### Sheets that contain oxygen: layer spacing and minimum direct gap

This table holds layer spacing and minimum direct gap for 9 sheets that contain oxygen, all calculated in the unnamed plane-wave code at the PBE+D3(BJ) level.

| crystal | form | layer spacing (Å) | minimum direct gap (eV) |
|---|---|---|---|
| MgZnH4O4 | 2 layers | 4.60 | 2.6 |
| ZnH2O2 | 2 layers | 4.56 | 2.4 |
| PbO | 4 layers | 5.90 | 2.3 |
| Sn3PbO4 | 2 layers | 4.91 | 1.8 |
| LaBiI2O2 | 2 layers | 9.10 | 1.7 |
| WMoO4 | 2 layers | 5.02 | 1.5 |
| NiO2 | 3 layers | 4.45 | 1.2 |
| NbI2O | 2 layers | 7.33 | 0.8 |
| MgSn2O3 | 2 layers | 4.77 | 0.8 |

Sorting by layer spacing gives no recognisable pattern in minimum direct gap. The largest layer spacing in the table belongs to LaBiI2O2 (9.10 Å), the smallest to NiO2 (4.45 Å).